# Films that contain antimony: work function, density of states near the Fermi level and mean nearest-neighbour distance

A table of 12 films that contain antimony is given below, with the work function, density of states near the Fermi level and mean nearest-neighbour distance of each. These quantities were computed with PBE, and VASP was used for the calculations.

| crystal | crystal structure | film | work function (eV) | DOS within 0.2 eV of the Fermi level (states/eV per atom) | mean nearest-neighbour distance (Å) |
|---|---|---|---|---|---|
| In3BiSb2(100) | – | 7 Å, Sb at the surface | 4.09 | 0.6 | 3.1319 |
| LaYSb2(11-20) | R-3m | 6.8 Å | 3.68 | 0.5 | 3.0962 |
| SnSb(100) | I-4m2 | 15.1 Å | 4.22 | 0.5 | 3.0822 |
| LuScSb2(001) | – | 12 Å, Lu at the surface | 4.18 | 0.2 | 2.9511 |
| Cd2AgAuSb2(11-20) | R3m | 9.4 Å | 4.31 | 0.3 | 2.8423 |
| GaSb(110) | P4/mmm | 11.6 Å | 4.35 | 0.5 | 2.8411 |
| Cu2Sb(001) | P4/nmm | 18.5 Å | 4.41 | 0.3 | 2.6139 |
| WMoSb2(11-20) | P-6m2 | 5.4 Å | 4.18 | 0.6 | 2.6091 |
| Cu4SbAs(001) | – | 12 Å, As at the surface | 4.50 | 0.4 | 2.5624 |
| InNi4Sb(11-20) | P-6m2 | 6.4 Å | 4.56 | 0.9 | 2.5581 |
| NiSb2(010) | Pnnm | 9.6 Å | 4.54 | 0.6 | 2.5188 |
| NiSbS(001) | P2_13 | 6.0 Å | 4.55 | 0.7 | 2.3538 |

Of all crystals in the table, InNi4Sb(11-20) has the largest work function, 4.56 eV, while LaYSb2(11-20) has the smallest work function, 3.68 eV. As a rule, crystals with a larger mean nearest-neighbour distance are seen to have a smaller work function, although there are exceptions.

Not all crystals follow the trend, as Cd2AgAuSb2(11-20) and WMoSb2(11-20) show. The mean nearest-neighbour distance is larger for Cd2AgAuSb2(11-20) (2.8423 Å versus 2.6091 Å), but the work function of Cd2AgAuSb2(11-20), 4.31 eV, is larger than that of WMoSb2(11-20), 4.18 eV. For the 3 crystals that contain nickel, the work function averages 4.55 eV. The remaining crystals average 4.21 eV.